For 9 films that contain aluminium, the band gap, ionisation energy and electron affinity given below were computed with VASP at the rev-vdW-DF2 level. All calculations were performed on structures previously relaxed at the PBEsol level.

```
crystal          crystal structure    film  band gap (eV)  ionisation energy (eV)  electron affinity (eV)
Al4C3(11-20)                  R-3m   5.0 Å            0.3                    4.84                   4.574
AlInO3(11-20)                  R3c  10.3 Å            1.8                    6.86                   5.010
Al4AsP3(010)                    Cm   7.8 Å            1.3                    5.83                   4.523
GaAlN2(11-20)                 P3m1   9.4 Å            2.3                    6.05                   3.773
YAl2N3(110)                 Cmc2_1  15.0 Å            1.9                    4.01                   2.115
ScAlInN3(11-20)               P3m1   9.4 Å            0.4                    4.45                   4.051
AlGa2As3(100)                 Imm2  10.1 Å            0.7                    5.21                   4.463
Al2O3(0001)                   R-3c   4.3 Å            3.2                    5.79                   2.598
LiAlS2(11-20)                 P3m1  11.3 Å            2.4                    6.20                   3.792
```

With some exceptions, the crystals with a larger electron affinity show a smaller band gap. One departure from the trend concerns AlInO3(11-20) and ScAlInN3(11-20): the electron affinity of AlInO3(11-20) is larger (5.010 eV versus 4.051 eV), yet its band gap (1.8 eV) is larger than that of ScAlInN3(11-20) (0.4 eV). Another deviation is found for LiAlS2(11-20) relative to YAl2N3(110). Despite a larger electron affinity (3.792 eV versus 2.115 eV), LiAlS2(11-20) has a band gap of 2.4 eV, which is larger than the 1.9 eV obtained for YAl2N3(110). The band gap ranges from 0.3 eV for Al4C3(11-20) to 3.2 eV for Al2O3(0001).